The table lists the band gap and volume per atom of 8 crystals that contain oxygen, calculated with PBEsol in VASP. The column for mean atomic mass is derived from the formula rather than from the calculations.

```
crystal,band gap (eV),volume per atom (Å³),mean atomic mass (u)
Sn2O (Pn-3m),0.00,22.3,84
Si3O (R-3c),0.00,12.5,25
TiO (C2/m),0.00,10.4,32
ZnO (P4_2/mnm),2.53,12.4,41
SrO (NiAs type),2.99,16.9,52
SnO (rock salt),0.56,16.0,67
Sn3O (P6_322),0.00,21.1,93
SnO2 (C2/m),2.04,14.1,50
```

There is no obvious connection here between the band gap and the volume per atom.